Calculations with r2SCAN+rVV10 in the unnamed code supplied the mean nearest-neighbour distance, density and density of states near the Fermi level shown below for 11 crystals that contain palladium. The mean atomic mass requires no calculation beyond the formula itself.

```
crystal     structure  mean nearest-neighbour distance (Å)  density (g/cm³)  mean atomic mass (u)  DOS within 0.2 eV of the Fermi level (states/eV per atom)
CuPd        CsCl type                                 2.57            10.81                    85                                                      0.833
NbPdSi          P-62m                                 2.51             8.39                    76                                                      0.808
Fe4Co3Pd        Im-3m                                 2.50             8.74                    63                                                      0.688
ScZnPd           Cmcm                                 2.67             7.12                    72                                                      0.558
Co3PdSi3Ge         R3                                 2.34             7.84                    55                                                      0.411
ZrPdSi          P-62m                                 2.59             7.64                    75                                                      0.405
InAu2Pd         I-4m2                                 2.89            14.86                   154                                                      0.369
Pd3Sn          I4/mmm                                 2.79            11.51                   109                                                      0.321
LiPd        CsCl type                                 2.55             7.38                    57                                                      0.309
Ni2Pd4Si3        Amm2                                 2.36             8.97                    70                                                      0.219
Pd2Si           P-62m                                 2.46             9.55                    80                                                      0.190
```

Crystals with a larger mean nearest-neighbour distance tend to have a higher mean atomic mass as well, although the relation is not strict. The tendency does not hold for ScZnPd and Pd2Si. With a mean nearest-neighbour distance of 2.67 Å, ScZnPd exceeds Pd2Si (2.46 Å), while its mean atomic mass of 72 u is lower than the 80 u of Pd2Si. LiPd and Ni2Pd4Si3 also depart from the tendency: LiPd has the larger mean nearest-neighbour distance (2.55 Å against 2.36 Å), yet its mean atomic mass of 57 u is lower than the 70 u of Ni2Pd4Si3. In this table the largest mean nearest-neighbour distance belongs to InAu2Pd (2.89 Å) and the smallest to Co3PdSi3Ge (2.34 Å).